**Calculated maximum gap near the Fermi level, change in volume per atom and distance to the site's neighbours of point defects in crystals that contain cadmium**

For 13 point defects in crystals that contain cadmium, the maximum gap near the Fermi level, change in volume per atom and distance to the site's neighbours were obtained from PBEsol calculations carried out with GPAW, and the results are collected in the following table.

```
crystal    crystal structure                                                                defect  max. gap near the Fermi level (eV)  change in volume (%)  mean distance to neighbours (Å)
Cd3SeS2                 P3m1                                                              16.7% As                               0.341                  -0.2                           2.5659
Cd2TeS                  P3m1                                                              12.5% Al                               0.354                  -0.3                           2.5511
CdP2                  I4_122                                            In-doped, cell of 24 atoms                               0.368                   1.1                           2.6532
ZnCdTeSe                 R3m                                            Ag-doped, cell of 28 atoms                               0.487                   0.5                           2.6675
ZnCd2Te3                P3m1                                            Ga-doped, cell of 24 atoms                               0.508                  -0.1                           2.7287
ZnCdTe2                P-4m2                                                              6.25% Bi                               0.560                   0.3                           2.7230
CdHgSeS                  R3m  Sb-doped, −1.5% biaxial strain in the (0001) plane, cell of 28 atoms                               0.632                   2.2                           2.6796
CdSe                wurtzite                                                              5.56% Be                               0.645                  -2.7                           2.2908
Ga2CdSe4                 I-4                                            Au-doped, cell of 35 atoms                               0.953                  -0.5                           2.5605
CdZnS2                  P3m1                                            Ag-doped, cell of 36 atoms                               1.148                  -0.8                           2.4519
MgCdSn2O6                 R3                                                                25% Al                               1.995                  -4.0                           1.9600
CdAs2O6                P-31m                                            Si-doped, cell of 27 atoms                               2.298                  -1.6                           1.7950
CsCdF3      cubic perovskite                                                                25% Al                               2.877                  -1.3                           1.8567
```

The maximum gap near the Fermi level ranges from 0.341 eV for Cd3SeS2 with 16.7% As to 2.877 eV for CsCdF3 with 25% Al. As a rule, those crystals whose maximum gap near the Fermi level is larger have a change in volume per atom that is smaller. An exception is Sb-doped CdHgSeS compared with Cd3SeS2 with 16.7% As. Its maximum gap near the Fermi level is larger: 0.632 eV versus 0.341 eV. Its change in volume per atom is larger: 2.2 % versus -0.2 %. Those 4 crystals in the table that contain tellurium average 0.477 eV in maximum gap near the Fermi level, while the others average 1.251 eV.